Point defects in crystals that contain sulfur with their calculated density of states near the Fermi level and distance to the site's neighbours

Listed are 10 point defects in crystals that contain sulfur and their density of states near the Fermi level and distance to the site's neighbours. The calculations used PBE+D3(BJ) and were carried out in GPAW.

<table>
<tr><th>crystal</th><th>crystal structure</th><th>defect</th><th>DOS within 0.4 eV of the Fermi level (states/eV per atom)</th><th>mean distance to neighbours (Å)</th></tr>
<tr><td>VMoSeS3</td><td>P3m1</td><td>Nb-doped, cell of 24 atoms</td><td>0.27</td><td>2.4816</td></tr>
<tr><td>TiMoS4</td><td>P-6m2</td><td>Sc-doped, cell of 24 atoms</td><td>0.17</td><td>2.4877</td></tr>
<tr><td>NbWSe2S2</td><td>P3m1</td><td>25% Cl</td><td>0.20</td><td>2.5165</td></tr>
<tr><td>HfTeS</td><td>P3m1</td><td>P-doped, cell of 27 atoms</td><td>0.19</td><td>2.5201</td></tr>
<tr><td>VWS4</td><td>P-6m2</td><td>Br-doped, cell of 24 atoms</td><td>0.31</td><td>2.5433</td></tr>
<tr><td>ReMoTeS3</td><td>P3m1</td><td>16.7% Cl</td><td>0.47</td><td>2.5754</td></tr>
<tr><td>TaMoS4</td><td>P-6m2</td><td>2.78% As</td><td>0.32</td><td>2.6117</td></tr>
<tr><td>TaWSeS3</td><td>P3m1</td><td>Sb-doped, cell of 24 atoms</td><td>0.24</td><td>2.6696</td></tr>
<tr><td>Sn2TeSeS2</td><td>P3m1</td><td>25% As</td><td>0.40</td><td>2.7500</td></tr>
<tr><td>Nb2Mo2Se3S5</td><td>P3m1</td><td>11.1% Sb</td><td>0.41</td><td>2.9523</td></tr>
</table>

Among these crystals, Nb2Mo2Se3S5 with 11.1% Sb has the largest distance to the site's neighbours (2.9523 Å) and Nb-doped VMoSeS3 the smallest distance to the site's neighbours (2.4816 Å). Crystals with a higher density of states near the Fermi level tend to have a larger distance to the site's neighbours as well. Compare Nb-doped VMoSeS3 with P-doped HfTeS. With 0.27 states/eV per atom against 0.19 states/eV per atom, Nb-doped VMoSeS3 has the higher density of states near the Fermi level. Its distance to the site's neighbours, however, is smaller, at 2.4816 Å against 2.5201 Å. Br-doped VWS4 and Sb-doped TaWSeS3 also go against the tendency. Br-doped VWS4 has the higher density of states near the Fermi level (0.31 states/eV per atom against 0.24 states/eV per atom), yet its distance to the site's neighbours is smaller than that of Sb-doped TaWSeS3: 2.5433 Å against 2.6696 Å. Crystals that contain selenium, 5 in all, average 2.6740 Å in distance to the site's neighbours, against 2.5476 Å for the rest.